Overview of maximum zone-centre phonon frequency without LO shift and density for crystals that contain tellurium

For 8 crystals that contain tellurium, the table lists maximum zone-centre phonon frequency without LO shift and density. These are calculated values, obtained with PBEsol in VASP. Just to be clear, the mean atomic masses are not computed results but are simply derived from the formulae.

| crystal | structure | mean atomic mass (u) | max. phonon at Γ, no LO shift (cm⁻¹) | density (g/cm³) |
|---|---|---|---|---|
| CaTe | P6_3/mmc | 83.84 | 179.3 | 3.606 |
| Sc2TeSe2 | I-4m2 | 75.09 | 291.9 | 4.450 |
| Sc2GeTe | R-3m | 72.54 | 250.1 | 5.360 |
| Cs2HgTe | Heusler | 148.50 | 73.7 | 5.786 |
| CeTeO | half-Heusler | 94.57 | 186.6 | 6.474 |
| SrAg2Te2 | P-3m1 | 111.71 | 130.4 | 6.616 |
| AgTe2Se | I4/mmm | 110.51 | 140.0 | 7.380 |
| HfTeO4 | Cmmm | 61.68 | 700.9 | 7.703 |

The table suggests that the maximum zone-centre phonon frequency without LO shift tends to be lower in crystals whose mean atomic mass is higher, at least as a rule. Sc2TeSe2 goes against this: its mean atomic mass is higher than that of Sc2GeTe (75.09 u against 72.54 u), yet its maximum zone-centre phonon frequency without LO shift is higher (291.9 cm⁻¹ against 250.1 cm⁻¹). HfTeO4 has the highest maximum zone-centre phonon frequency without LO shift in the table, at 700.9 cm⁻¹, and Cs2HgTe the lowest, at 73.7 cm⁻¹.